Table below has 6 crystals of space group Fm-3m that contain silver. Columns: band gap, Poisson's ratio, bulk modulus and shear modulus. All values calculated with r2SCAN in VASP.

\begin{tabular}{lrrrr}
\hline
crystal & band gap (eV) & Poisson's ratio & bulk modulus (GPa) & shear modulus (GPa) \\
\hline
Nb3Ag & 0.00 & 0.4057 & 170 & 34 \\
NbAg3 & 0.00 & 0.3851 & 140 & 35 \\
Cs2AgAsBr6 & 0.98 & 0.3093 & 27 & 12 \\
Cs2InAgBr6 & 0.73 & 0.3173 & 26 & 11 \\
Cs2AgSbBr6 & 1.11 & 0.3242 & 26 & 10 \\
Cs2AgBiBr6 & 1.65 & 0.3290 & 25 & 10 \\
\hline
\end{tabular}

- Group trend for band gap: Cs2AgAsBr6 0.98 eV, Cs2AgSbBr6 1.11 eV, Cs2AgBiBr6 1.65 eV. It rises at every step.
- Trend: higher shear modulus, smaller band gap. It holds for most rows, not all.
- One case that does not fit: Cs2AgAsBr6 against Cs2InAgBr6. The shear modulus of Cs2AgAsBr6 is higher (12 GPa against 11 GPa). Its band gap is larger (0.98 eV against 0.73 eV).